The 8 films with (110) faces in the table below were calculated with HSE06+D3(BJ) in VASP, and for each we give the ionisation energy and minimum direct gap. All structures were taken from an earlier relaxation with PBEsol.

| crystal | crystal structure | film | ionisation energy (eV) | minimum direct gap (eV) |
|---|---|---|---|---|
| LiAsSe2(110) | C2/m | 5.4 Å | 5.414 | 0.656 |
| SiC(110) | zinc blende | 6.2 Å, H-capped | 5.820 | 3.441 |
| SrTe(110) | rock salt | 14.0 Å | 4.643 | 2.324 |
| CdGeAs2(110) | I-42d | 4.2 Å | 5.730 | 1.585 |
| LiCl(110) | rock salt | 7.2 Å | 7.760 | 6.388 |
| InSb(110) | zinc blende | 6.9 Å | 4.925 | 1.412 |
| ZnS(110) | zinc blende | 9.5 Å | 6.736 | 3.663 |
| GaCuSe2(110) | I-42d | 7.9 Å | 5.833 | 2.185 |

Broadly, where the ionisation energy is higher, the minimum direct gap is larger too. Compare LiAsSe2(110) and SrTe(110). LiAsSe2(110) has the higher ionisation energy, 5.414 eV against 4.643 eV, yet the minimum direct gap of LiAsSe2(110), at 0.656 eV, is smaller than the 2.324 eV of SrTe(110). The ionisation energy ranges from 4.643 eV for SrTe(110) to 7.760 eV for LiCl(110).